The table lists formation energy, mean nearest-neighbour distance and density of states near the Fermi level for 16 crystals that contain tungsten, calculated with PBEsol in VASP. Mean atomic mass is taken from the formula alone.

\begin{tabular}{lrrrr}
\hline
crystal & mean atomic mass (u) & formation energy (eV/atom) & mean nearest-neighbour distance (Å) & DOS within 0.2 eV of the Fermi level (states/eV per atom) \\
\hline
K2ZrWO6 (P4/mmm) & 45 & -2.53 & 2.130 & 0.097 \\
LiWO2 (R-3m) & 56 & -1.86 & 2.071 & 0.215 \\
Zr2WMoN4 (Cm) & 65 & -1.06 & 2.186 & 0.304 \\
TiWCN (R3m) & 64 & -0.80 & 2.116 & 0.332 \\
AlW2N3 (P-6m2) & 73 & -0.51 & 2.155 & 0.287 \\
Ta2W2CN (P2/m) & 126 & -0.47 & 2.126 & 0.435 \\
NbW2Si5Ge (I4mm) & 75 & -0.44 & 2.622 & 0.214 \\
TiWSi4 (Amm2) & 57 & -0.32 & 2.554 & 0.529 \\
HfW4CN4 (R3m) & 98 & -0.32 & 2.151 & 0.532 \\
TiAl6W (P4/mmm) & 49 & -0.28 & 2.682 & 0.350 \\
HfTaW2Mo2 (Imm2) & 153 & -0.06 & 2.778 & 0.518 \\
TiW3 (Ama2) & 150 & 0.05 & 2.572 & 0.864 \\
TaWSi2 (R-3m) & 105 & 0.24 & 2.505 & 0.734 \\
WSb2 (I4/mcm) & 142 & 0.27 & 2.858 & 0.659 \\
WSiC2 (Pmn2\_1) & 59 & 0.33 & 1.908 & 0.468 \\
WMo3 (P2\_1/m) & 118 & 0.35 & 2.623 & 0.868 \\
\hline
\end{tabular}

Density of states near the Fermi level tends to be higher where formation energy is higher. NbW2Si5Ge and Zr2WMoN4 go against this: NbW2Si5Ge has the higher formation energy (−0.44 eV/atom against −1.06 eV/atom) but the lower density of states near the Fermi level (0.214 states/eV per atom against 0.304 states/eV per atom). Density of states near the Fermi level spans from 0.097 states/eV per atom for K2ZrWO6 to 0.868 states/eV per atom for WMo3.